# Surface energy, density of states near the Fermi level and work function of films with (100) faces

Here we look at 13 films with (100) faces. For each of them the table gives the surface energy, density of states near the Fermi level and work function, calculated with PBEsol in GPAW 26.7.0.

```
crystal,crystal structure,film,surface energy (J/m²),DOS within 0.2 eV of the Fermi level (states/eV per atom),work function (eV)
BaPd2As2(100),I4/mmm,4.4 Å,0.7,0.49,3.461
Fe5Ni2(100),C2/m,12.2 Å,2.7,1.11,4.737
BaNiS2(100),P4/nmm,8.7 Å,0.7,0.69,3.987
CoPtSiGe(100),P2_1,4.8 Å,1.0,0.78,4.855
In4Au(100),C2/m,6.1 Å,0.6,0.48,4.011
BaMg2Pb2(100),P4/nmm,4.9 Å,0.6,0.46,3.326
SrCu2O3(100),Pmmn,5.9 Å,1.0,0.64,4.122
IrO2(100),rutile,11.2 Å,2.3,0.79,6.058
CoCu(100),P4/nmm,5.4 Å,2.3,0.98,4.846
MoAs2(100),I4/mmm,8.4 Å,1.1,0.79,4.449
NiPtMo(100),Imm2,4.0 Å,2.8,1.25,4.942
CePt2Si2(100),P4/nmm,4.2 Å,1.6,1.77,4.305
ZnAl4Ni(100),I422,9.1 Å,1.3,0.42,4.201
```

If we compare the surface energy with the work function, we see a general tendency for a higher surface energy to come with a larger work function. The tendency is not without exceptions. Compare CePt2Si2(100) with CoPtSiGe(100): the surface energy of CePt2Si2(100), 1.6 J/m², is higher than the 1.0 J/m² of CoPtSiGe(100), and yet the work function of CePt2Si2(100), 4.305 eV, is smaller than that of CoPtSiGe(100), 4.855 eV. Among the crystals, 3 contain barium. Their mean surface energy is 0.7 J/m², against 1.7 J/m² for the other crystals.